For 12 lithium vacancies I calculated the defect formation energy, maximum shift of a host atom, outward shift of the neighbours and maximum gap near the Fermi level with PBEsol, using the unnamed plane-wave code. The results are in the table.

```
crystal      crystal structure                                                               defect  defect formation energy (eV)  max. shift of a host atom (Å)  mean outward shift of neighbours (Å)  max. gap near the Fermi level (eV)
LiHS                      Ama2                                         Li vacancy, cell of 47 atoms                           3.7                           1.66                                 -0.25                               2.440
LiIn2CuTe4                 I-4  Li vacancy, +2% biaxial strain in the (001) plane, cell of 31 atoms                           2.1                           0.20                                 -0.20                               0.537
BaLiAgGeSe4                I-4                                         Li vacancy, cell of 31 atoms                           2.2                           0.27                                  0.01                               0.596
Li2MnO3                   C2/m                           Li vacancy (site 2 of 3), cell of 35 atoms                           4.1                           0.12                                  0.04                               1.699
LiAlO2                    R-3m                                         Li vacancy, cell of 63 atoms                           5.0                           0.09                                  0.05                               6.390
LiGdSe2                   R-3m                                         Li vacancy, cell of 27 atoms                           3.0                           0.06                                  0.06                               1.056
NaLiAsPN4                  I-4                                         Li vacancy, cell of 31 atoms                           4.1                           0.09                                  0.08                               3.828
NaLiTaNbO6                  R3                                         Li vacancy, cell of 39 atoms                           5.5                           0.14                                  0.09                               4.198
Li5BrCl4                I4/mmm                          Li vacancy (next to 6 Cl), cell of 49 atoms                           4.7                           0.12                                  0.10                               5.979
Li2NiO2                   Immm                                         Li vacancy, cell of 44 atoms                           2.5                           0.15                                  0.11                               0.521
Li2TaNbO6                   R3                           Li vacancy (site 1 of 2), cell of 39 atoms                           5.2                           0.15                                  0.11                               3.293
Li2S              antifluorite                                         Li vacancy, cell of 47 atoms                           1.3                           0.17                                  0.12                               3.281
```

The maximum gap near the Fermi level ranges from 0.521 eV for the Li vacancy in Li2NiO2 to 6.390 eV for the Li vacancy in LiAlO2. Sorting by defect formation energy roughly sorts by maximum gap near the Fermi level too, since higher defect formation energies tend to come with larger maximum gaps near the Fermi level. One pair that does not fit is the Li vacancy in LiGdSe2 (defect formation energy 3.0 eV, maximum gap near the Fermi level 1.056 eV) and the Li vacancy in Li2S (defect formation energy 1.3 eV, maximum gap near the Fermi level 3.281 eV). The defect formation energy of the Li vacancy in LiGdSe2 is higher, and still its maximum gap near the Fermi level is smaller.

Neutral defects only. The pure elements are the reservoir for the atoms exchanged.